# Table of calculated bulk modulus and elastic constant C33 for crystals that contain cadmium

For 9 crystals that contain cadmium, the bulk modulus and elastic constant C33 were calculated with SevenNet-0 using SevenNet. The results are collected in the following table.

| crystal | structure | bulk modulus (GPa) | C33 (GPa) |
|---|---|---|---|
| Cd2Pd | I4/mcm | 62.6 | 95.4 |
| Zn4CdO5 | I-4m2 | 122.2 | 141.3 |
| Zn3CdHgS5 | R3m | 60.5 | 112.2 |
| LiMg2Cd3O8 | R3m | 80.3 | 109.0 |
| In2CdSnO6 | P-6m2 | 118.9 | 135.8 |
| HgCdSe2 | P3m1 | 42.7 | 63.0 |
| ZnCd2O3 | P-6m2 | 112.7 | 151.3 |
| CdSnO3 | R-3 | 132.7 | 161.5 |
| Ba3V2CdO9 | P-3m1 | 114.4 | 164.7 |

No crystal in the table exceeds the elastic constant C33 of Ba3V2CdO9, which is 164.7 GPa, and none falls below that of HgCdSe2, which is 63.0 GPa. Crystals with a higher elastic constant C33 tend to have a higher bulk modulus as well, although the relation is not strict. Not every pair follows the trend, however. ZnCd2O3 has a higher elastic constant C33 than In2CdSnO6, with 151.3 GPa compared with 135.8 GPa, but its bulk modulus of 112.7 GPa is lower than the 118.9 GPa of In2CdSnO6. Averaged over the 6 crystals that contain oxygen, the elastic constant C33 is 143.9 GPa. For the others, the average is 90.2 GPa.